Calculated minimum optical phonon frequency, elastic constant C33 and elastic constant C11 of crystals that contain selenium

We report here the minimum optical phonon frequency, elastic constant C33 and elastic constant C11 of 18 crystals that contain selenium, as calculated at the PET-OMat-S level in UPET 0.3.1.

| crystal | min. optical phonon at Γ (cm⁻¹) | C33 (GPa) | C11 (GPa) |
|---|---|---|---|
| GeSn2Te2Se (P-3m1) | -58 | 59 | 72.9 |
| Sn8Te4SeS3 (R-3m) | -53 | 56 | 74.8 |
| CuSbSe2 (R3m) | 15 | 71 | 22.6 |
| Mg8Te2Se3S3 (P3m1) | 23 | 68 | 65.8 |
| Cd5TeSe2S2 (R3m) | 23 | 77 | 65.4 |
| Cd4Te2SeS (P3m1) | 25 | 68 | 60.0 |
| Mg6TeSe4S (P3m1) | 26 | 75 | 67.7 |
| Zn3Cd2SeS4 (R3m) | 28 | 115 | 87.2 |
| Cu5SeS4 (R3m) | 34 | 123 | 93.6 |
| K5CuSe3 (P-62m) | 41 | 27 | 26.1 |
| Zn2TeSe (P3m1) | 43 | 94 | 79.3 |
| SrAg2Se2 (P-3m1) | 44 | 76 | 78.7 |
| MgPb2SeS2 (P-3m1) | 46 | 98 | 82.2 |
| Cr2TeSe (P-3m1) | 52 | 85 | 89.2 |
| ZnBeTeSe (P3m1) | 58 | 124 | 99.5 |
| Mg3Te2Se (P-3m1) | 59 | 94 | 93.3 |
| NaAsSe2 (R-3m) | 62 | 57 | 83.4 |
| ZrHfAs3Se (P4mm) | 89 | 209 | 170.1 |

At 89 cm⁻¹, the minimum optical phonon frequency of ZrHfAs3Se is the highest in the set. The lowest value, -58 cm⁻¹, belongs to GeSn2Te2Se. Crystals with a higher minimum optical phonon frequency generally have a higher elastic constant C11 as well.

The comparison of K5CuSe3 with Sn8Te4SeS3 runs counter to this trend. Although K5CuSe3 has the higher minimum optical phonon frequency of the two (41 cm⁻¹ against -53 cm⁻¹), its elastic constant C11 is lower (26.1 GPa against 74.8 GPa). A further exception is Cd4Te2SeS: its minimum optical phonon frequency of 25 cm⁻¹ is higher than that of GeSn2Te2Se (-58 cm⁻¹), yet its elastic constant C11, 60.0 GPa, is lower than the 72.9 GPa found for GeSn2Te2Se. Negative entries in the table denote imaginary phonon frequencies, which indicate that the structure is not stable in this form.